### The mean nearest-neighbour distance and density of crystals of space group P2_1/c

The table below holds the mean nearest-neighbour distance and density of 11 crystals of space group P2_1/c, obtained from PET-OMAD-S calculations performed in UPET. The column of mean atomic mass is derived from the formula alone.

```
crystal  mean nearest-neighbour distance (Å)  mean atomic mass (u)  density (g/cm³)
ScOF                                  2.0826                  26.7             3.91
Zn3P2O8                               1.6426                  29.7             3.99
AgSb2                                 2.7191                 117.1             6.79
MgBeTe4                               2.6807                  90.6             5.97
MgBeS4                                2.1973                  26.9             2.80
ZrHfSi2                               2.5775                  81.5             7.96
MgBeSe4                               2.4388                  58.2             5.03
TiSiO4                                1.8008                  23.3             4.29
PdSeS                                 2.2749                  72.5             5.97
BaSnS2                                2.6989                  80.0             4.70
OsSbS                                 2.4150                 114.7            10.39
```

In most cases, the density is higher where the mean atomic mass is higher. The trend does not hold for MgBeS4 and TiSiO4. Although the mean atomic mass of MgBeS4 is higher (26.9 u versus 23.3 u), its density, 2.80 g/cm³, is lower than that of TiSiO4, 4.29 g/cm³. Heavier atoms would raise the density of MgBeS4, but they occupy 15.979 Å³ each, compared with 9.026 Å³ in TiSiO4. The larger volume per atom makes MgBeS4 the less dense of the two.